Crystals of four elements: minimum direct gaps

For 13 crystals of four elements, the table gives the minimum direct gaps as calculated with PBE in GPAW 26.7.0 with local orbitals. All crystal structures had been relaxed with another method, r2SCAN, before these runs. The mean atomic mass follows from the formula alone and was not calculated.

| crystal | mean atomic mass (u) | minimum direct gap (eV) |
|---|---|---|
| Si2Sn2SO7 (Cm) | 36.5 | 0.8 |
| K2LiVS4 (Fddd) | 33.0 | 1.5 |
| Cs2LiVS4 (Fddd) | 56.5 | 1.6 |
| ZnInSiN3 (Cc) | 41.7 | 1.9 |
| Zr2Si2SO7 (Cm) | 31.9 | 3.0 |
| Hf2Si2SO7 (Cm) | 46.4 | 3.6 |
| Cd3Pb3SeS5 (P3m1) | 99.8 | 0.9 |
| Ti2SnPb3O9 (Cmmm) | 65.3 | 2.3 |
| MgHf2ZnO6 (R3) | 54.3 | 4.3 |
| Mg3Cd3SeS5 (P3m1) | 54.1 | 1.6 |
| Rb2LiVS4 (Fddd) | 44.6 | 1.6 |
| AlGa2SbAs2 (I-4m2) | 73.0 | 0.4 |
| HfTiPb2O6 (Fm-3m) | 73.7 | 2.5 |

In this table, minimum direct gap and mean atomic mass show no clear relation.